# Table of volume per atom and density for crystals that contain antimony

For 17 crystals that contain antimony, the table reports the volume per atom and density as calculated with PBEsol in VASP 6.6.1. The mean atomic mass listed here derives from the formula and needs no calculation.

```
crystal	volume per atom (Å³)	mean atomic mass (u)	density (g/cm³)
AgSn2Bi2Sb (P-6m2)	26.4	147.50	9.285
InCdSbS (R3m)	29.8	95.26	5.306
Rb3Au3Sb2 (R-3m)	32.1	136.35	7.045
In4Sb2AsP (Pmm2)	30.5	101.09	5.497
Ga2In2SbAs2P (Pmm2)	26.1	83.96	5.344
BiSb6 (C2/m)	29.4	134.22	7.578
ScPb2SbS6 (Fm-3m)	23.4	77.35	5.497
Al2BiSb (Pm)	30.6	96.18	5.219
Ga2In2SbAs3 (P3m1)	26.9	89.45	5.512
In2SbAs (P4/nmm)	25.1	106.58	7.039
AlIn3Sb2P2 (Fmm2)	28.3	84.61	4.964
Lu2CoPtSb2 (R3m)	20.9	141.25	11.206
BaNa2CdSb2 (Pmc2_1)	30.5	89.87	4.898
Al2Ga3Sb3N2 (Cm)	19.8	65.64	5.516
TaCd2SbAs4 (Pmm2)	27.7	103.40	6.194
Cd2Sn2BiSb3 (C2)	35.0	129.56	6.151
Al2InSbAs2 (P3m1)	26.7	73.40	4.568
```

Crystals with a higher mean atomic mass tend to have a higher density as well, though not in every case. Compared with Al2Ga3Sb3N2, Al2BiSb has a higher mean atomic mass (96.18 u against 65.64 u) and still a density that is lower (5.219 g/cm³ against 5.516 g/cm³). More room per atom makes Al2BiSb less dense than Al2Ga3Sb3N2: the volume per atom is 30.6 Å³ for Al2BiSb and 19.8 Å³ for Al2Ga3Sb3N2, which more than offsets the heavier atoms of Al2BiSb. The tendency fails for BaNa2CdSb2 and ScPb2SbS6 too. Here BaNa2CdSb2 has the higher mean atomic mass, 89.87 u against 77.35 u, but its density (4.898 g/cm³) is lower than that of ScPb2SbS6 (5.497 g/cm³). BaNa2CdSb2 has the heavier atoms, yet ScPb2SbS6 has the higher density. The reason is the larger volume per atom of BaNa2CdSb2, 30.5 Å³ compared with 23.4 Å³. A mean density of 5.067 g/cm³ holds for the 4 crystals that contain aluminium, against 6.658 g/cm³ for the rest. Such calculations do not reveal whether each of these crystals can be made. A few of them exist only on paper.